For each of 6 point defects in crystals that contain indium, the table gives the defect formation energy and gap between filled and empty levels as calculated with r2SCAN in GPAW.

| crystal | crystal structure | defect | defect formation energy (eV) | gap between filled and empty levels (eV) |
|---|---|---|---|---|
| AlIn2As3 | I-4m2 | In vacancy, cell of 29 atoms | 4.0 | 0.00 |
| Al3In2P5 | R3m | Al vacancy (site 1 of 3), cell of 29 atoms | 4.4 | 0.00 |
| AlIn2N3 | Cm | Cu interstitial, cell of 37 atoms | 3.9 | 0.00 |
| AlIn5As6 | P3m1 | As-on-In antisite (site 5 of 5), cell of 36 atoms | 2.1 | 0.06 |
| ScInN2 | P2/m | Sc-on-In antisite (site 2 of 2), cell of 24 atoms | −4.5 | 1.69 |
| GaInAs2 | P3m1 | Ga-on-In antisite, cell of 36 atoms | −0.2 | 0.08 |

On the whole, a higher defect formation energy goes with a smaller gap between filled and empty levels. The defects considered carry no charge, and their energies assume that atoms are exchanged with the pure elements.